# Data: outward shift of the neighbours and maximum shift of a host atom of point defects in crystals that contain hafnium

For each of 9 point defects in crystals that contain hafnium, the table gives outward shift of the neighbours and maximum shift of a host atom. These are PBEsol results obtained with VASP 6.6.1.

```
crystal     crystal structure                                             defect  mean outward shift of neighbours (Å)  max. shift of a host atom (Å)
ZrHf2TiO8                 I-4  Zr-on-Hf antisite (4-fold site), cell of 24 atoms                                  0.01                          0.016
Hf3TiN4                 Pm-3m                Hf-on-Ti antisite, cell of 32 atoms                                  0.01                          0.024
HfNbC2                   R-3m                       Nb vacancy, cell of 27 atoms                                  0.09                          0.098
HfTaNbC3                 Imm2          C vacancy (site 2 of 3), cell of 29 atoms                                  0.09                          0.117
Zr2HfSiO8                 I-4         Zr vacancy (4-fold site), cell of 23 atoms                                  0.04                          0.288
ZrHfN2F2                P-4m2                       Hf vacancy, cell of 23 atoms                                  0.14                          0.557
HfTa4C5                  C2/m         C vacancy (next to 6 Ta), cell of 29 atoms                                  0.09                          0.095
Hf3Ti3N4O6                 Cm         Hf vacancy (site 1 of 3), cell of 47 atoms                                  0.10                          0.247
HfTiC2                 P4/mmm                       Ti vacancy, cell of 31 atoms                                  0.13                          0.142
```

The Hf vacancy in ZrHfN2F2 has the largest maximum shift of a host atom in the table (0.557 Å), the Zr-on-Hf antisite in ZrHf2TiO8 the smallest (0.016 Å). In most cases, the larger the maximum shift of a host atom, the larger the outward shift of the neighbours. One exception: the Zr vacancy in Zr2HfSiO8, with maximum shift of a host atom 0.288 Å, has an outward shift of the neighbours of 0.04 Å, while the Nb vacancy in HfNbC2, with maximum shift of a host atom 0.098 Å, has 0.09 Å. So the Zr vacancy in Zr2HfSiO8 has the larger maximum shift of a host atom but its outward shift of the neighbours is smaller.